## Calculated maximum zone-centre phonon frequency without LO shift and minimum optical phonon frequency of crystals of space group Amm2

The values in the table come from MACE-MPA-0 calculations in MACE 0.3.16 and give the maximum zone-centre phonon frequency without LO shift and minimum optical phonon frequency of 10 crystals of space group Amm2.

```
crystal,"max. phonon at Γ, no LO shift (cm⁻¹)",min. optical phonon at Γ (cm⁻¹)
TiTaAl4,342.91,147.76
CrWSi2Ge2,324.88,133.27
TiFe3NiPt,272.38,119.34
Hf4Ti4CN7,581.63,107.38
KHf2AlO6,786.35,63.77
Sr2TiPbO6,691.18,55.82
NbPb2BiO6,754.87,46.76
Li2NbSbO6,854.22,37.95
TaNiH,1021.31,-197.23
MoTeSeO9,810.36,-344.87
```

The minimum optical phonon frequency is highest for TiTaAl4, at 147.76 cm⁻¹, and lowest for MoTeSeO9, at −344.87 cm⁻¹. On the whole, the minimum optical phonon frequency falls as the maximum zone-centre phonon frequency without LO shift rises, with some exceptions. The tendency does not hold for TiTaAl4 and TiFe3NiPt. With 342.91 cm⁻¹ against 272.38 cm⁻¹, TiTaAl4 has the higher maximum zone-centre phonon frequency without LO shift, yet its minimum optical phonon frequency is higher: 147.76 cm⁻¹ against 119.34 cm⁻¹. Whenever the table shows a negative phonon frequency, the value corresponds to an imaginary frequency and signals that this form of the structure is not stable.